## Crystals that contain magnesium: elastic constant C44 and bulk modulus

UPET 0.3.1 calculations with PET-MAD-S 1.6 gave the elastic constant C44 and bulk modulus of the 19 crystals that contain magnesium set out in the table.

```
crystal              C44 (GPa)  bulk modulus (GPa)
MgTiB4 (P6/mmm)          104.7               150.5
MgZrInIr (F-43m)          76.8               127.8
Mg2C (antifluorite)       48.1                91.2
Mg2AuN (R3m)              34.7                88.8
LuYMgOs (F-43m)           25.9                83.8
MgZn2AsP (P3m1)           20.6                72.0
MgCu2SeS2 (I-4m2)         21.7                71.8
MgAl2As2 (R-3m)           27.8                65.9
MgCd2AsP (P3m1)           18.9                61.6
MgCd4S5 (I-4)             24.9                60.5
La2MgTlAg4 (P4/mmm)        6.5                56.7
Mg3Hg2SeS4 (R3m)          15.6                54.1
Y2MgSb2 (P4/mbm)          45.9                53.1
MgZnSe2 (P6_3mc)          18.2                52.9
Mg4TeS3 (P3m1)            17.6                50.5
Mg3Zn3Te5Se (P3m1)        13.7                40.7
K2MgCl2F2 (I4/mmm)         8.5                28.0
Li2MgCd (P6_3/mmc)         1.9                27.6
BaYMg4 (P-6m2)            17.9                27.1
```

For bulk modulus, the extremes are MgTiB4 at 150.5 GPa and BaYMg4 at 27.1 GPa, the former being the highest and the latter the lowest in the set. By and large, the elastic constant C44 rises with the bulk modulus. Crystals whose bulk modulus is higher tend to have an elastic constant C44 that is higher. It does not hold for MgZn2AsP against Y2MgSb2: bulk modulus 72.0 GPa against 53.1 GPa, but elastic constant C44 20.6 GPa against 45.9 GPa, so the elastic constant C44 of MgZn2AsP is lower.